Take 15 crystals that contain sodium. Their mean nearest-neighbour distance, density and density of states near the Fermi level were worked out with r2SCAN in GPAW 26.7.0, and that is what the table shows. Unlike the other columns, the mean atomic mass follows from the formula alone. Keep in mind that the calculations say nothing about whether each crystal can be made, and some of these exist only on paper.

```
crystal       structure  mean atomic mass (u)  mean nearest-neighbour distance (Å)  density (g/cm³)  DOS within 0.2 eV of the Fermi level (states/eV per atom)
Na2HgSn           F-43m                  91.3                                 3.14            6.379                                                       0.11
NaSr2SiBr          P4mm                  61.2                                 3.00            2.341                                                       0.12
NaPbSb           P4/nmm                 117.3                                 3.18            5.717                                                       0.16
NaNbSnBiO6        F-43m                  54.0                                 2.18            6.300                                                       0.17
NaLaPb2O6        P4/mmm                  67.2                                 2.27            7.514                                                       0.18
NaAu5            P6/mmm                 168.0                                 2.88           13.368                                                       0.20
NaSr2SiCl          P4mm                  52.4                                 2.99            2.003                                                       0.23
Na4MnSN2         P4/mmm                  25.9                                 2.28            2.824                                                       0.24
NaCu4S4           P-3m1                  45.0                                 2.30            4.429                                                       0.25
NaCu2       cubic Laves                  50.0                                 2.68            5.418                                                       0.27
Na3Hg             Fm-3m                  67.4                                 3.31            4.018                                                       0.42
NaBi3        Cu3Au type                 162.5                                 3.49            8.987                                                       0.55
NaPb               R-3m                 115.1                                 3.36            6.621                                                       0.56
NaAuAs         P6_3/mmc                  98.3                                 2.75            7.128                                                       0.57
NaS           CsCl type                  27.5                                 2.92            2.379                                                       0.88
```

NaS comes out with the highest density of states near the Fermi level in the table, 0.88 states/eV per atom, while Na2HgSn has the lowest, 0.11 states/eV per atom. Knowing the density of states near the Fermi level of a crystal here doesn't tell you much about its mean nearest-neighbour distance, since the two aren't related in any obvious way.